The maximum atomic spin moment, gap between filled and empty levels and distance to the site's neighbours of point defects in crystals that contain oxygen, calculated

Calculated values of maximum atomic spin moment, gap between filled and empty levels and distance to the site's neighbours follow for 10 point defects in crystals that contain oxygen. Method: PBEsol. Program: unnamed code.

\begin{tabular}{lrrrrr}
\hline
crystal & crystal structure & defect & max. spin moment of an atom (μB) & gap between filled and empty levels (eV) & mean distance to neighbours (Å) \\
\hline
SiO2 & C222\_1 & B-doped, cell of 36 atoms & 0.166 & 0.00 & 1.45 \\
Li4Co3OF8 & Cm & Mn-doped, cell of 48 atoms & 3.171 & 0.14 & 2.03 \\
BeO & wurtzite & 4.17\% P & 0.286 & 0.00 & 1.99 \\
GaInO3 & P6\_3/mmc & As-doped, cell of 30 atoms & 0.294 & 0.00 & 2.47 \\
TiSi2O6 & C222 & 16.7\% N & 0.481 & 0.00 & 1.68 \\
Gd2O3 & P-3m1 & Y-doped, cell of 30 atoms & 6.759 & 3.02 & 2.36 \\
GeO2 & P4\_12\_12 & Ni-doped, cell of 24 atoms & 1.971 & 0.42 & 1.79 \\
Al2O3 & R-3c & Nb-doped, cell of 70 atoms & 1.058 & 0.25 & 2.09 \\
K3NbO8 & I-42m & 16.7\% Ca & 0.235 & 0.00 & 2.75 \\
Ca2SiO4 & I4/mmm & H-doped, cell of 35 atoms & 0.095 & 0.00 & 1.83 \\
\hline
\end{tabular}

K3NbO8 with 16.7% Ca has the largest distance to the site's neighbours in the table, at 2.75 Å, and B-doped SiO2 the smallest, at 1.45 Å. No clear pattern links the distance to the site's neighbours to the maximum atomic spin moment among these crystals. The 3 crystals that contain silicon have a mean distance to the site's neighbours of 1.65 Å. The others average 2.21 Å.